The table below lists the maximum shift of a host atom, gap between filled and empty levels and outward shift of the neighbours of 10 point defects in crystals that contain magnesium, calculated with PBE in VASP.

| crystal | crystal structure | defect | max. shift of a host atom (Å) | gap between filled and empty levels (eV) | mean outward shift of neighbours (Å) |
|---|---|---|---|---|---|
| MgZnGa4O8 | F-43m | O vacancy (next to 3 Ga and 1 Mg), cell of 27 atoms | 0.05 | 1.2 | -0.05 |
| Mg2SeS | R-3m | Se-on-S antisite, cell of 28 atoms | 0.07 | 1.9 | 0.06 |
| MgZnCd2Te4 | I-4 | Mg-on-Zn antisite, cell of 32 atoms | 0.10 | 1.2 | 0.10 |
| LiMgH3 | R3c | Li-on-Mg antisite, cell of 70 atoms | 0.12 | 0.0 | 0.01 |
| Sr2MgMoO6 | I4/m | Mg-on-Mo antisite, cell of 40 atoms | 0.14 | 0.0 | 0.07 |
| MgRh2O4 | spinel | Mg vacancy, cell of 27 atoms | 0.17 | 0.0 | 0.17 |
| MgZn2O3 | P6_3mc | O vacancy (next to 1 Mg and 3 Zn), cell of 35 atoms | 0.18 | 1.0 | -0.12 |
| MgZnSn2O6 | R3 | O vacancy (site 1 of 2), cell of 39 atoms | 0.25 | 1.4 | 0.04 |
| Mg4SiSnO8 | F-43m | Sn-on-Mg antisite, cell of 28 atoms | 0.42 | 0.6 | 0.16 |
| MgZnSe2 | P6_3mc | Se vacancy (next to 1 Mg and 3 Zn), cell of 31 atoms | 0.93 | 1.2 | -0.07 |

In terms of maximum shift of a host atom, the Se vacancy in MgZnSe2 comes out on top with 0.93 Å, and the O vacancy in MgZnGa4O8 at the bottom with 0.05 Å. No consistent tendency linking maximum shift of a host atom to gap between filled and empty levels can be made out from these data.